Comparison of density and band gap across crystals that contain gallium

All 11 crystals that contain gallium in the table were calculated in the unnamed plane-wave code with HSE06, and the density and band gap given are the resulting values.

| crystal | density (g/cm³) | band gap (eV) |
|---|---|---|
| Al2GaCu3S6 (C2/m) | 3.71 | 2.13 |
| GaAl3N4 (Amm2) | 3.88 | 4.55 |
| Ba2Al3GaO8 (P3) | 4.32 | 5.41 |
| AlGaCu2Se2S2 (C2) | 4.54 | 2.18 |
| ScGaO3 (Pmn2_1) | 4.68 | 4.78 |
| GaP (rock salt) | 5.00 | 0.00 |
| BaGa2 (P6/mmm) | 5.23 | 0.00 |
| Ga2GeTe (I-42d) | 5.27 | 0.95 |
| AlGaCu2Te2Se2 (C2) | 5.33 | 1.54 |
| GaSe (rock salt) | 6.03 | 0.00 |
| BaGa3Pt (I4mm) | 8.16 | 0.00 |

The density is highest for BaGa3Pt and lowest for Al2GaCu3S6, at 8.16 g/cm³ and 3.71 g/cm³ respectively. On the whole, crystals with a higher density have a smaller band gap, though the trend is not strict. This does not hold for ScGaO3 and Al2GaCu3S6. The density of ScGaO3 is higher (4.68 g/cm³ against 3.71 g/cm³), but its band gap of 4.78 eV is larger than the 2.13 eV of Al2GaCu3S6. Another counter-example: although AlGaCu2Te2Se2 has a higher density than GaP (5.33 g/cm³ and 5.00 g/cm³ respectively), its band gap is larger, at 1.54 eV compared with 0.00 eV. Of the crystals in the table, 5 contain aluminium. Their mean density is 4.36 g/cm³, while that of the others is 5.73 g/cm³.